### Table of mean nearest-neighbour distance and density for crystals that contain nitrogen

In the table, 15 crystals that contain nitrogen are listed together with their mean nearest-neighbour distance and density, obtained from LDA calculations performed in GPAW 26.7.0. The column of mean atomic mass is given for reference and follows from the formula alone.

| crystal | structure | mean nearest-neighbour distance (Å) | density (g/cm³) | mean atomic mass (u) |
|---|---|---|---|---|
| GaAlN2 | R-3m | 2.044 | 5.9 | 31.2 |
| ZnN | zinc blende | 1.924 | 6.0 | 39.7 |
| Ta2MoN3 | P-6m2 | 2.179 | 13.6 | 83.3 |
| InBPN | R3m | 1.795 | 5.3 | 42.7 |
| Y3ScGa2N6 | C2/m | 2.249 | 6.3 | 44.6 |
| HfSi5N8 | I-4 | 1.751 | 5.0 | 30.8 |
| Cu2IN | I-4m2 | 2.009 | 5.9 | 67.0 |
| LaN | rock salt | 2.608 | 7.2 | 76.5 |
| YGaN2 | P-4m2 | 2.059 | 5.4 | 46.7 |
| NbV2N3 | P-6 | 1.933 | 6.8 | 39.5 |
| AlN | P4_2/mnm | 1.857 | 3.2 | 20.5 |
| HfNb3CN3 | Pm-3m | 2.195 | 10.0 | 63.9 |
| YGaN2 | R-3m | 2.231 | 6.7 | 46.7 |
| GaAl3N4 | P3m1 | 1.892 | 4.1 | 25.8 |
| YAlGa2N4 | Pm | 1.938 | 5.2 | 38.9 |

The smallest mean nearest-neighbour distance was calculated for HfSi5N8, 1.751 Å, whereas LaN reaches the largest mean nearest-neighbour distance in the set, 2.608 Å. A broad positive relation between mean nearest-neighbour distance and density is observed: a larger mean nearest-neighbour distance mostly goes with a higher density. This does not hold for YGaN2 (P-4m2) compared with NbV2N3. With a larger mean nearest-neighbour distance, 2.059 Å versus 1.933 Å, YGaN2 (P-4m2) nonetheless has a lower density, 5.4 g/cm³ versus 6.8 g/cm³. For Y3ScGa2N6 and Ta2MoN3, the tendency is not followed either. Y3ScGa2N6 is found to have the larger mean nearest-neighbour distance of the two (2.249 Å and 2.179 Å, respectively), whereas the density calculated for Y3ScGa2N6 (6.3 g/cm³) is lower than that calculated for Ta2MoN3 (13.6 g/cm³). The densities from LDA tend to be slightly too high, since the volumes it gives are usually slightly smaller than measured.